The table lists the lattice parameter a, elastic constant C11 and density of 13 crystals with the fcc structure. We calculate all values with PBEsol in the unnamed plane-wave code.

```
crystal  a (Å)  C11 (GPa)  density (g/cm³)
Ga        4.14      56.91             6.53
Li        4.32      16.18             0.57
Pt        3.92     358.57            21.55
Sr        5.92      15.04             2.81
Au        4.08     192.43            19.24
Ti        4.06     139.57             4.76
Hf        4.42     146.96            13.73
Ir        3.83     648.29            22.70
Tc        3.83     471.83            11.55
Rh        3.78     473.85            12.66
K         6.58       4.21             0.91
Mn        3.46     430.22             8.81
Pd        3.87     245.60            12.15
```

The lattice parameter a and the elastic constant C11 run in opposite directions: where the lattice parameter a is larger, the elastic constant C11 is usually lower. One exception is Ir: its lattice parameter a is larger than that of Mn (3.83 Å against 3.46 Å), yet its elastic constant C11 is higher (648.29 GPa against 430.22 GPa). The elastic constant C11 separates Ir (648.29 GPa) from Pd (245.60 GPa), even though their lattice parameter a nearly matches (3.83 Å and 3.87 Å).